# Calculated minimum optical phonon frequency, minimum direct gap, density and maximum zone-centre phonon frequency without LO shift: crystals that contain oxygen

For each of 11 crystals that contain oxygen, the table gives minimum optical phonon frequency, minimum direct gap, density and maximum zone-centre phonon frequency without LO shift. These are PBE+D3 results obtained with SIESTA 5.4.2.

| crystal | min. optical phonon at Γ (cm⁻¹) | minimum direct gap (eV) | density (g/cm³) | max. phonon at Γ, no LO shift (cm⁻¹) |
|---|---|---|---|---|
| Li2O (antifluorite) | 466.30 | 5.3 | 2.041 | 563.79 |
| BaO2 (I4/mmm) | 148.99 | 2.4 | 5.542 | 871.75 |
| Lu2AlGaO6 (R3) | 115.96 | 4.2 | 8.259 | 684.02 |
| Lu2O3 (P-3m1) | 99.14 | 3.8 | 10.275 | 524.23 |
| SnO2 (rutile) | 81.12 | 0.3 | 6.574 | 720.85 |
| NaNO3 (R-3c) | 55.14 | 3.1 | 2.246 | 1347.39 |
| LiAgO (I4/mmm) | 54.12 | 1.7 | 5.431 | 688.94 |
| MgZnCdO3 (P3m1) | 49.24 | 0.6 | 5.097 | 587.58 |
| Bi2SeO2 (R-3m) | 38.46 | 1.4 | 8.479 | 317.41 |
| MgZnO2 (Cmmm) | 23.50 | 2.1 | 3.967 | 589.50 |
| As2IBrO2 (P4mm) | -128.86 | 1.1 | 5.492 | 459.11 |

Crystals with a larger minimum direct gap mostly have a higher minimum optical phonon frequency as well. Compare MgZnO2 and SnO2: minimum direct gap 2.1 eV against 0.3 eV, minimum optical phonon frequency 23.50 cm⁻¹ against 81.12 cm⁻¹. Here the larger minimum direct gap comes with a minimum optical phonon frequency that is lower. The largest minimum direct gap belongs to Li2O, at 5.3 eV. The smallest belongs to SnO2, at 0.3 eV.

Sign convention: imaginary phonon frequencies are reported as negative. Their presence marks the structure as unstable in this form.